The longitudinal speed of sound and volume per atom given here for 12 crystals that contain antimony were obtained by calculation, using SevenNet-l3i5 as implemented in SevenNet. The mean atomic mass needs no calculation. It is given by the formula of each crystal.

| crystal | structure | longitudinal speed of sound (km/s) | mean atomic mass (u) | volume per atom (Å³) |
|---|---|---|---|---|
| Mn3Sb | Cu3Au type | 6.0 | 71.6 | 13.854 |
| Al4SbAsP2 | Pmm2 | 5.8 | 45.8 | 23.630 |
| NbFeSb | half-Heusler | 5.5 | 90.2 | 17.723 |
| MgSb2O6 | C2/m | 5.3 | 40.4 | 12.884 |
| Pb2SbAs3O12 | P312 | 5.1 | 52.9 | 13.769 |
| HfSnPb4Sb2O13 | Cm | 5.1 | 75.1 | 14.803 |
| Cd2Si2SbAs3 | C2 | 3.9 | 78.4 | 26.327 |
| Sr2NiCuSb2 | P-6m2 | 3.8 | 90.2 | 25.843 |
| In2SbP | R-3m | 3.6 | 95.6 | 25.050 |
| AlGa3In2Sb6 | P3m1 | 3.2 | 99.7 | 32.221 |
| InSb | zinc blende | 3.2 | 118.3 | 36.677 |
| K4Ag2SbAs | Amm2 | 2.7 | 71.1 | 33.183 |

There is a tendency, with some exceptions, for the longitudinal speed of sound to be lower in crystals where the volume per atom is larger. Not every pair follows the trend. Al4SbAsP2, whose volume per atom is larger than that of Pb2SbAs3O12 (23.630 Å³ versus 13.769 Å³), has a longitudinal speed of sound of 5.8 km/s, which is higher than the 5.1 km/s found for Pb2SbAs3O12.

The same kind of exception appears for Mn3Sb and MgSb2O6. Although Mn3Sb has the larger volume per atom, with 13.854 Å³ against 12.884 Å³, the longitudinal speed of sound of Mn3Sb is higher, at 6.0 km/s compared with 5.3 km/s for MgSb2O6. The mean longitudinal speed of sound is 3.3 km/s for the 3 crystals that contain indium and 4.8 km/s for all the others. The calculations say nothing about whether all of these crystals can be made, and a few of them exist only on paper.